### Crystals of space group R3m compared by formation energy, density and volume per atom

We calculate the formation energy, density and volume per atom of 9 crystals of space group R3m with PW91, using SIESTA, and collect the results in the table below. The mean atomic mass is fixed by the formula and needs no calculation.

| crystal | formation energy (eV/atom) | density (g/cm³) | mean atomic mass (u) | volume per atom (Å³) |
|---|---|---|---|---|
| ScZnTlO4 | −2.04 | 6.58 | 54.10 | 13.64 |
| CdZnS2 | −0.75 | 4.32 | 60.48 | 23.25 |
| BaTiPCl | −1.29 | 4.29 | 62.91 | 24.33 |
| Ga3In4As2P5 | −0.29 | 4.56 | 69.51 | 25.31 |
| GaInAsP | −0.27 | 4.72 | 72.61 | 25.57 |
| BaZrPCl | −1.43 | 4.75 | 73.74 | 25.76 |
| BaHfPCl | −1.31 | 6.23 | 95.56 | 25.47 |
| Si2Sn2Pb | 0.24 | 5.31 | 100.16 | 31.29 |
| GaInBiAs | −0.13 | 6.12 | 117.11 | 31.75 |

A larger volume per atom largely goes together with a higher mean atomic mass, though not for every pair of crystals. The tendency does not hold for GaInAsP and BaHfPCl. With a volume per atom of 25.57 Å³, GaInAsP exceeds BaHfPCl (25.47 Å³) in this respect, but its mean atomic mass of 72.61 u is lower than that of BaHfPCl, which is 95.56 u. The largest volume per atom belongs to GaInBiAs, with 31.75 Å³. At the other end, the volume per atom of ScZnTlO4 is smallest, with 13.64 Å³. Along BaTiPCl 24.33 Å³, BaZrPCl 25.76 Å³, BaHfPCl 25.47 Å³, one element descends its group, while the volume per atom follows no consistent direction. Ga3In4As2P5 and BaHfPCl have nearly the same volume per atom (25.31 Å³ and 25.47 Å³), but their mean atomic mass differs clearly (69.51 u against 95.56 u).

Calculations with PW91 usually overestimate volumes slightly, which makes the densities slightly too low.